# Electron affinity, surface energy, mean nearest-neighbour distance and ionisation energy across films with (10-10) faces

Here is a table of 12 films with (10-10) faces with their electron affinity, surface energy, mean nearest-neighbour distance and ionisation energy, all calculated with PBEsol in the unnamed plane-wave code.

| crystal | crystal structure | film | electron affinity (eV) | surface energy (J/m²) | mean nearest-neighbour distance (Å) | ionisation energy (eV) |
|---|---|---|---|---|---|---|
| BaNaP(10-10) | P-62m | 13.6 Å | 1.80 | 0.6 | 3.01 | 2.42 |
| CsCaBr3(10-10) | P6_3/mmc | 6.7 Å | 1.76 | 0.1 | 3.00 | 6.12 |
| PbSnS2(10-10) | R-3m | 5.9 Å | 4.05 | 0.4 | 2.63 | 4.50 |
| Mg2SnS3(10-10) | P-3m1 | 6.6 Å | 3.89 | 0.6 | 2.43 | 5.70 |
| AcN(10-10) | wurtzite | 11.0 Å | 1.96 | 0.8 | 2.41 | 1.98 |
| LaYO3(10-10) | R32 | 6.9 Å | 1.61 | 0.9 | 2.19 | 4.43 |
| CdO(10-10) | wurtzite | 15.7 Å | 5.50 | 0.8 | 2.15 | 5.67 |
| SrNiO3(10-10) | P6_3mc | 4.6 Å | 2.92 | 0.7 | 1.99 | 3.84 |
| ZrSiC2(10-10) | P6_3mc | 11.5 Å | 3.01 | 1.2 | 1.93 | 3.11 |
| ScGaN2(10-10) | R-3m | 5.4 Å | 2.66 | 1.6 | 1.93 | 3.57 |
| GaN(10-10) | wurtzite | 11.0 Å | 4.14 | 1.8 | 1.89 | 5.74 |
| AlCuO2(10-10) | P6_3/mmc | 7.4 Å | 3.42 | 1.1 | 1.84 | 4.85 |

GaN(10-10) has the highest surface energy, at 1.8 J/m², while CsCaBr3(10-10) has the lowest, at 0.1 J/m². In most cases, a crystal whose mean nearest-neighbour distance is larger has a surface energy that is lower.

An example that does not fit is LaYO3(10-10) against SrNiO3(10-10): 2.19 Å against 1.99 Å in mean nearest-neighbour distance, but 0.9 J/m² against 0.7 J/m² in surface energy, so the surface energy of LaYO3(10-10) is higher. A similar case is ScGaN2(10-10) against AlCuO2(10-10). The mean nearest-neighbour distance of ScGaN2(10-10) is larger (1.93 Å versus 1.84 Å), but its surface energy of 1.6 J/m² is higher than the 1.1 J/m² of AlCuO2(10-10). If you take only the 3 crystals that contain nitrogen, their mean surface energy is 1.4 J/m². For the others it is 0.7 J/m².